Crystals of space group C2/c, with calculated volume per atom and band gap

Calculated data: volume per atom and band gap of 10 crystals of space group C2/c. Method: PBE. Program: VASP. The mean atomic mass is given for reference. It follows directly from the formula.

| crystal | volume per atom (Å³) | band gap (eV) | mean atomic mass (u) |
|---|---|---|---|
| Ga2Ge2O7 | 12.59 | 2.487 | 36.1 |
| MgTiO3 | 12.76 | 3.913 | 24.0 |
| NaVO3 | 14.85 | 3.184 | 24.4 |
| CoNiRuGe6 | 16.16 | 0.000 | 72.7 |
| AuAsO4 | 16.65 | 1.792 | 56.0 |
| PdP2 | 17.10 | 0.346 | 56.1 |
| SrC2 | 19.61 | 2.299 | 37.2 |
| CsGaS2 | 33.02 | 3.066 | 66.7 |
| K3GaP2 | 37.76 | 1.276 | 41.5 |
| SrLaI4 | 40.34 | 0.000 | 122.4 |

The mean atomic mass mostly runs against the band gap. A larger band gap tends to mean a lower mean atomic mass. Compare CsGaS2 with K3GaP2. CsGaS2 has the larger band gap (3.066 eV against 1.276 eV), but its mean atomic mass is higher (66.7 u against 41.5 u). Crystals that contain oxygen number 4. On average their band gap is 2.844 eV. For the remaining crystals it is 1.164 eV. Measured band gaps are usually larger than those from PBE.